This table gives ionisation energy and minimum direct gap for 8 films with (010) faces, all values calculated with optB88-vdW in CP2K.

| crystal | crystal structure | film | ionisation energy (eV) | minimum direct gap (eV) |
|---|---|---|---|---|
| LaCO(010) | C2/m | 7.9 Å | 4.8 | 3.14 |
| Li2O(010) | Pnma | 6.2 Å | 4.0 | 2.36 |
| Si3Sn(010) | Fmm2 | 4.8 Å, H-capped | 5.1 | 1.94 |
| CsI3(010) | Pnma | 10.2 Å | 5.9 | 1.54 |
| Al4SbAs2P(010) | Cm | 10.2 Å | 5.3 | 1.14 |
| Sc2GeTe2Se2(010) | Imm2 | 8.7 Å | 5.1 | 0.78 |
| RbAuI3(010) | C2/m | 11.8 Å | 6.0 | 0.63 |
| PtI2(010) | P2_1/c | 12.8 Å | 5.8 | 0.50 |

The highest ionisation energy, 6.0 eV, belongs to RbAuI3(010), the lowest, 4.0 eV, to Li2O(010). In most cases the ionisation energy is lower where the minimum direct gap is larger. Although the minimum direct gap of CsI3(010) is larger than that of Sc2GeTe2Se2(010) (1.54 eV against 0.78 eV), its ionisation energy is higher (5.9 eV against 5.1 eV).